Crystals of three elements: volume per atom, density and formation energy

Here are 7 crystals of three elements with their volume per atom, density and formation energy. The values come from r2SCAN calculations run in the unnamed plane-wave code. The mean atomic mass column isn't a calculated result. It follows directly from the formula.

```
crystal   structure  volume per atom (Å³)  mean atomic mass (u)  density (g/cm³)  formation energy (eV/atom)
NaAlO2     P4_12_12                 12.43                 20.49             2.74                     -2.8146
Ca2Ir2O5       Pbam                 11.64                 60.51             8.63                     -1.7480
CaBi2O6      Pmn2_1                 14.37                 61.56             7.11                     -1.3704
MgCo6Ge6     P6/mmm                 12.77                 62.59             8.14                     -0.0955
Ni6Pb2B       P-62m                 13.19                 86.37            10.87                      0.0758
InBN2          P3m1                 10.51                 38.41             6.07                      0.0897
Ge2Pb2C          Cm                 24.37                114.33             7.79                      0.5645
```

The largest volume per atom belongs to Ge2Pb2C (24.37 Å³), the smallest to InBN2 (10.51 Å³). As a rule, though with exceptions, the volume per atom is larger where the mean atomic mass is higher. Ca2Ir2O5 and NaAlO2 go against this. Ca2Ir2O5 has the higher mean atomic mass of the two (60.51 u against 20.49 u), yet its volume per atom is smaller: 11.64 Å³ against 12.43 Å³.